## Results for crystals that contain lithium: formation energy and maximum atomic spin moment

Below you find the formation energy and maximum atomic spin moment for 14 crystals that contain lithium. The numbers are calculated values. We used PBE+U in VASP 6.6.1. The mean atomic mass is listed for comparison. It is worked out from the formula alone.

```
crystal              formation energy (eV/atom)  mean atomic mass (u)  max. spin moment of an atom (μB)
RbLiNiO2 (Cccm)                          -1.421                  36.6                              1.74
NaLi3Cr2O6 (P2/c)                        -2.170                  20.3                              2.12
Li2V2ZnO7 (P-42_1m)                      -2.272                  24.4                              0.00
SrLi2V2O7 (Cmcm)                         -2.562                  26.3                              0.00
Li14MnFeO9 (P1)                          -2.001                  14.1                              4.46
Na12Li2Mn2O9 (P-3)                       -1.607                  21.7                              4.51
Li4Mn3O6F (C2/m)                         -2.275                  22.0                              3.89
Li2MnFeO4 (C2/c)                         -2.058                  23.6                              4.26
Li3Cr2FeO6 (C2/m)                        -2.263                  23.1                              4.26
LiZnFeF6 (P-31c)                         -2.762                  26.9                              4.42
Li2Ti3VO8 (P6_3mc)                       -3.087                  24.0                              2.50
Li2Cr3FeO8 (Cc)                          -2.123                  25.3                              4.29
Li4Mn3ZnO8 (C2/m)                        -2.081                  24.1                              3.87
LiCoMoO4 (P4_122)                        -1.933                  32.3                              2.65
```

Knowing the maximum atomic spin moment of a crystal in this table does not tell you much about its formation energy. Of all crystals here, RbLiNiO2 has the highest formation energy: -1.421 eV/atom. Li2Ti3VO8 has the lowest formation energy: -3.087 eV/atom.